PBEsol calculations in SIESTA give the work function and surface energy shown below for 8 films with (010) faces.

```json
[
  {"crystal": "ZrTiN2(010)", "crystal structure": "C2/m", "film": "4.7 Å", "work function (eV)": 2.7, "surface energy (J/m²)": 3.040},
  {"crystal": "Ni2Si(010)", "crystal structure": "Pnma", "film": "3.7 Å", "work function (eV)": 4.7, "surface energy (J/m²)": 2.421},
  {"crystal": "TiPtSi(010)", "crystal structure": "Pnma", "film": "3.8 Å", "work function (eV)": 4.3, "surface energy (J/m²)": 2.498},
  {"crystal": "HfTiN(010)", "crystal structure": "Cmmm", "film": "3.7 Å", "work function (eV)": 3.3, "surface energy (J/m²)": 2.898},
  {"crystal": "TiCoMo(010)", "crystal structure": "Ima2", "film": "8.8 Å", "work function (eV)": 3.3, "surface energy (J/m²)": 3.068},
  {"crystal": "OsSe2(010)", "crystal structure": "Pnnm", "film": "14.9 Å", "work function (eV)": 5.0, "surface energy (J/m²)": 1.408},
  {"crystal": "TaNbP2(010)", "crystal structure": "Pc", "film": "14.1 Å", "work function (eV)": 4.0, "surface energy (J/m²)": 2.684},
  {"crystal": "Cu2GeSe3(010)", "crystal structure": "Cc", "film": "5.9 Å", "work function (eV)": 5.4, "surface energy (J/m²)": 0.392}
]
```

Broadly, a crystal with a higher surface energy has a smaller work function. Compared with ZrTiN2(010), TiCoMo(010) has a higher surface energy (3.068 J/m², 3.040 J/m²) and still a larger work function (3.3 eV, 2.7 eV). Values of work function run from 2.7 eV (ZrTiN2(010)) up to 5.4 eV (Cu2GeSe3(010)).